This record gives calculated volume per atom, transverse speed of sound, elastic constant C11 and elastic constant C12 for 8 crystals that contain osmium. The calculations were run in MACE 0.3.16 with MACE-MPA-0.

| crystal | structure | volume per atom (Å³) | transverse speed of sound (km/s) | C11 (GPa) | C12 (GPa) |
|---|---|---|---|---|---|
| Al2Os6C | P4/mmm | 13.640 | 2.064 | 399 | 205 |
| Zr2Co3Os | R-3m | 14.656 | 2.418 | 268 | 144 |
| Ca2GaOsO6 | Fm-3m | 11.945 | 3.183 | 259 | 117 |
| Ba2InOsO6 | Fm-3m | 14.550 | 2.912 | 219 | 88 |
| HfOs | CsCl type | 17.235 | 2.552 | 386 | 160 |
| YOs4P12 | Im-3 | 15.549 | 3.711 | 372 | 109 |
| Ba2AlOsO6 | Fm-3m | 12.781 | 3.118 | 220 | 122 |
| CaCu3Os4O12 | Im-3 | 10.708 | 2.431 | 353 | 151 |

A higher transverse speed of sound mostly went together with a lower elastic constant C12. Ca2GaOsO6 and Ba2InOsO6 went against this trend. Ca2GaOsO6 had the higher transverse speed of sound of the two (3.183 km/s against 2.912 km/s), yet its elastic constant C12 was higher: 117 GPa against 88 GPa. The transverse speed of sound was highest for YOs4P12 (3.711 km/s) and lowest for Al2Os6C (2.064 km/s).